Below are 7 elemental crystals. Their Fermi velocity and density of states near the Fermi level come from calculations with AM05 in SIESTA. The structures used here come from an earlier relaxation with r2SCAN.

```
crystal      mean Fermi velocity (×10⁵ m/s)  DOS within 0.2 eV of the Fermi level (states/eV per atom)
Zr (bcc)                               4.02                                                       1.82
Zr (fcc)                               4.80                                                       1.51
Nb (bcc)                               5.64                                                       1.50
Ru (fcc)                               6.79                                                       1.07
Zr (hcp)                               2.89                                                       1.02
Zr (P6/mmm)                            3.27                                                       1.00
Cr (bcc)                               5.39                                                       0.68
```

In the table, the density of states near the Fermi level ranges from 0.68 states/eV per atom for Cr to 1.82 states/eV per atom for Zr (bcc). So Zr (bcc) has the highest density of states near the Fermi level and Cr the lowest density of states near the Fermi level. In this table, the density of states near the Fermi level and the Fermi velocity do not seem to be related.